Below are 8 crystals of space group Fmmm that contain fluorine. For each, the table gives lattice parameter c and lattice parameter b as calculated with PBE+U in VASP.

```
crystal      c (Å)  b (Å)
Na3Co2F7    19.634  5.752
RbNa2Co2F7  19.990  5.844
K3Co2F7     21.385  5.852
CsK2Co2F7   21.727  5.964
Rb2NaCo2F7  21.871  5.861
CsRb2Co2F7  22.423  6.018
Cs2RbCo2F7  23.191  6.038
Cs3Co2F7    23.371  6.107
```

The largest lattice parameter c is that of Cs3Co2F7, at 23.371 Å. The smallest lattice parameter c is that of Na3Co2F7, at 19.634 Å. Lattice parameter c and lattice parameter b tend to rise together. Where the lattice parameter c is larger, the lattice parameter b is mostly larger. Compare Rb2NaCo2F7 with CsK2Co2F7. Rb2NaCo2F7 has the larger lattice parameter c (21.871 Å against 21.727 Å), but its lattice parameter b is smaller (5.861 Å against 5.964 Å). Crystals that contain caesium number 4. On average their lattice parameter c is 22.678 Å. For the remaining crystals it is 20.720 Å.